Calculated electron affinity, ionisation energy and band gap for films with (010) faces

The table below lists electron affinity, ionisation energy and band gap for 19 films with (010) faces, calculated with HSE06@PBE in GPAW. The crystal structures had been relaxed beforehand with a different method, PBEsol.

```
crystal,crystal structure,film,electron affinity (eV),ionisation energy (eV),band gap (eV)
YTaO4(010),P2/c,16.3 Å,2.8,8.8,6.045
ZrGeO4(010),Cmmm,16.7 Å,5.6,8.5,2.887
Li4SiGeO6(010),Cm,4.7 Å,1.5,7.2,5.758
LiC(010),Immm,12.1 Å,3.2,7.2,3.993
KCSN(010),Pbcm,6.6 Å,1.4,6.9,5.504
RbK5Cl6(010),C2/m,13.4 Å,1.2,6.9,5.658
ZnSiS3(010),Cc,22.2 Å,3.9,6.7,2.750
GaAl3N4(010),Cm,4.7 Å,3.2,6.3,3.069
Sn2S3(010),Pnma,7.6 Å,3.8,6.3,2.469
Cd2SeS(010),Pmc2_1,21.9 Å,4.5,6.3,1.794
Al5As4P(010),Cm,4.0 Å,3.5,6.1,2.675
Si3GeCl(010),–,"13 Å, H-capped, Cl at the surface",4.9,6.0,1.088
BiSI(010),Pnma,6.2 Å,3.9,6.0,2.161
GaInAsP(010),Pm,14.2 Å,3.8,5.4,1.601
BaSn2PbS4(010),–,"12 Å, Pb at the surface",2.9,5.3,2.407
Ge4SnTe3Se2(010),Cm,6.2 Å,4.1,4.9,0.806
Si2Ge(010),Imma,"17.5 Å, H-capped",3.5,4.7,1.285
GeSnTe2(010),Cm,8.6 Å,3.8,4.6,0.809
GePbSeS(010),Pmn2_1,11.5 Å,2.7,3.7,1.022
```

Of all entries, YTaO4(010) has the largest band gap (6.045 eV) and Ge4SnTe3Se2(010) the smallest (0.806 eV). In general, the ionisation energy is higher where the band gap is larger.

Against the tendency, RbK5Cl6(010) shows a larger band gap than ZrGeO4(010) (5.658 eV against 2.887 eV) together with a lower ionisation energy (6.9 eV against 8.5 eV). Averaged over the 3 crystals that contain oxygen, the band gap is 4.897 eV, against 2.443 eV for the remaining crystals.